### Table of calculated Poisson's ratio and Young's modulus for crystals that contain barium

Listed below are 13 crystals that contain barium together with their Poisson's ratio and Young's modulus. Each value is the result of a SevenNet-0+D3(BJ) calculation performed in SevenNet 0.13.0.

```
crystal	structure	Poisson's ratio	Young's modulus (GPa)
BaZrI2O2	P4mm	0.265	49.3
BaLiF3	cubic perovskite	0.260	97.1
BaSrHf2O6	Cmmm	0.253	248.3
BaCaW2S8	I-4	0.434	15.7
BaSr2MgGe2O8	P-3m1	0.265	134.4
BaSrZrTiO6	F-43m	0.274	223.7
BaSrHfTiO6	Pmmm	0.258	248.1
Ba2TaAlO6	Fm-3m	0.268	223.2
BaTaNO2	P4mm	0.246	230.9
Ba2LaNbO6	C2/m	0.353	105.5
BaSrF4	Fd-3m	0.327	62.9
BaSrTiSnO6	F-43m	0.255	234.9
BaTl2O2	R-3m	0.402	19.2
```

- The Poisson's ratio ranges from 0.246 for BaTaNO2 to 0.434 for BaCaW2S8.
- In general, the Poisson's ratio is lower where the Young's modulus is higher, with some exceptions.
- Not every pair follows the trend, however. BaSrZrTiO6 has a higher Young's modulus than BaLiF3, with 223.7 GPa compared with 97.1 GPa, but its Poisson's ratio of 0.274 is higher than the 0.260 of BaLiF3.
- The tendency likewise fails for Ba2LaNbO6 relative to BaZrI2O2. With values of 105.5 GPa and 49.3 GPa, the Young's modulus of Ba2LaNbO6 is higher, whereas its Poisson's ratio (0.353) is higher than that of BaZrI2O2 (0.265).
- The 10 crystals that contain oxygen have a mean Poisson's ratio of 0.284, compared with 0.340 for the remaining ones.